Minimum direct gaps of crystals of space group P-6

I run HSE06 calculations in VASP for 7 crystals of space group P-6, and the table shows the resulting minimum direct gaps. For the structures, I rely on relaxations done with PBE before the present calculations. No calculation goes into the mean atomic mass. The formula fixes it.

| crystal | mean atomic mass (u) | minimum direct gap (eV) |
|---|---|---|
| CaHgPbSe3 | 114.1 | 1.07 |
| CaHgSnSe3 | 99.4 | 1.52 |
| CaHgGeSe3 | 91.7 | 1.86 |
| Hf3Sn3N8 | 71.7 | 2.25 |
| Zr3Sn3N8 | 53.0 | 2.24 |
| Ge3Sn3N8 | 49.0 | 1.84 |
| Ti3Sn3N8 | 43.7 | 2.73 |

Crystals with a larger minimum direct gap mostly have a lower mean atomic mass, though not without exception. Compare Hf3Sn3N8 with Ge3Sn3N8. The minimum direct gap is 2.25 eV for Hf3Sn3N8 and 1.84 eV for Ge3Sn3N8. The mean atomic mass is 71.7 u and 49.0 u. So Hf3Sn3N8 has the larger minimum direct gap and yet the higher mean atomic mass. With one element going down a group (Ti3Sn3N8 2.73 eV, Zr3Sn3N8 2.24 eV, Hf3Sn3N8 2.25 eV), the minimum direct gap changes direction along the way.